Computed values for films that contain chlorine: minimum direct gap and mean nearest-neighbour distance

Here we have 9 films that contain chlorine. For each one the table gives the minimum direct gap and mean nearest-neighbour distance. These are calculated values, from PBEsol runs in GPAW 26.7.0.

| crystal | crystal structure | film | minimum direct gap (eV) | mean nearest-neighbour distance (Å) |
|---|---|---|---|---|
| Na2CdCl4(010) | Pbam | 17.7 Å | 3.885 | 2.63 |
| K5Br2Cl3(100) | Immm | 6.7 Å | 3.986 | 3.09 |
| SrCl2(111) | fluorite | 4.0 Å | 5.232 | 3.02 |
| BaCl2(010) | Pnma | 9.3 Å | 5.035 | 3.01 |
| Rb2PdCl6(111) | Fm-3m | 22.8 Å | 1.263 | 2.57 |
| CsRbCl2(10-10) | P-3m1 | 12.0 Å | 4.593 | 3.23 |
| Tl2BrCl(11-20) | R-3m | 9.1 Å | 2.826 | 2.99 |
| Ga2AsCl(100) | Pmn2_1 | 4.0 Å | 1.371 | 2.42 |
| KCl(001) | – | 12 Å, K at the surface | 5.040 | 3.10 |

The minimum direct gap and the mean nearest-neighbour distance tend to rise together in this table. A crystal with a larger minimum direct gap will most often have a larger mean nearest-neighbour distance. A few may break the pattern. Not every pair follows the trend. For SrCl2(111) the minimum direct gap is 5.232 eV and the mean nearest-neighbour distance is 3.02 Å. For CsRbCl2(10-10) they are 4.593 eV and 3.23 Å. So SrCl2(111) has the larger minimum direct gap, but its mean nearest-neighbour distance is smaller. Look also at BaCl2(010) and K5Br2Cl3(100). Here BaCl2(010) has the larger minimum direct gap of the two, with 5.035 eV against 3.986 eV. Still, its mean nearest-neighbour distance of 3.01 Å is smaller than the 3.09 Å found for K5Br2Cl3(100).